# Calculated maximum zone-centre phonon frequency without LO shift, volume per atom, minimum optical phonon frequency and formation energy of crystals of two elements

The table holds calculated maximum zone-centre phonon frequency without LO shift, volume per atom, minimum optical phonon frequency and formation energy of 6 crystals of two elements. Method: PET-OMat-S. Program: UPET.

| crystal | max. phonon at Γ, no LO shift (cm⁻¹) | volume per atom (Å³) | min. optical phonon at Γ (cm⁻¹) | formation energy (eV/atom) |
|---|---|---|---|---|
| SiGe3 (R3m) | 381.8 | 22.9 | 66.51 | 0.017 |
| Cr3In2 (R-3m) | 336.4 | 16.4 | 77.87 | 0.313 |
| VRe3 (Cmmm) | 259.6 | 14.7 | -74.21 | 0.029 |
| FeCu3 (Cu3Au type) | 246.1 | 12.0 | 164.00 | 0.198 |
| Cu3Ir (I4/mmm) | 233.1 | 12.6 | 138.18 | 0.143 |
| AlAu2 (I4/mmm) | 182.2 | 16.7 | 76.32 | -0.322 |

SiGe3 has the largest volume per atom in the table, 22.9 Å³. The smallest volume per atom belongs to FeCu3, with 12.0 Å³. Where the minimum optical phonon frequency is higher, the volume per atom is mostly smaller. Compare AlAu2 and VRe3. For AlAu2, the minimum optical phonon frequency is 76.32 cm⁻¹, for VRe3 it is -74.21 cm⁻¹. So the minimum optical phonon frequency of AlAu2 is higher. But the volume per atom of AlAu2, 16.7 Å³, is larger than that of VRe3, 14.7 Å³. The table gives the phonon frequencies. Imaginary frequencies are written as negative numbers. Where one occurs, the structure is not stable as given.